**Crystals that contain cadmium: transverse speed of sound, volume per atom and elastic constant C13**

All 7 crystals that contain cadmium in the table were run with MACE-MPA-0 in MACE, and the columns give transverse speed of sound, volume per atom and elastic constant C13.

```
crystal     structure  transverse speed of sound (km/s)  volume per atom (Å³)  C13 (GPa)
Cd3Se2S         I-4m2                              1.61                  28.9       37.9
MgZnCd2Se4        I-4                              1.88                  27.7       38.0
Cd3SeS2         P-3m1                              2.16                  21.8       47.6
CdCuAgSiS4        I-4                              2.14                  21.2       50.2
MgZnCd2O4       P-4m2                              2.28                  14.5       92.8
Be4CdAu3           R3                              1.91                  13.3      121.9
Ti2MnCdO6          R3                              3.33                  11.8      103.2
```

By and large, the volume per atom is smaller for crystals whose elastic constant C13 is higher. Compare Be4CdAu3 with Ti2MnCdO6: Be4CdAu3 has the higher elastic constant C13, 121.9 GPa against 103.2 GPa, while its volume per atom of 13.3 Å³ is larger than the 11.8 Å³ of Ti2MnCdO6. For the 3 entries that contain selenium, the mean elastic constant C13 comes to 41.2 GPa. The remaining crystals average 92.0 GPa.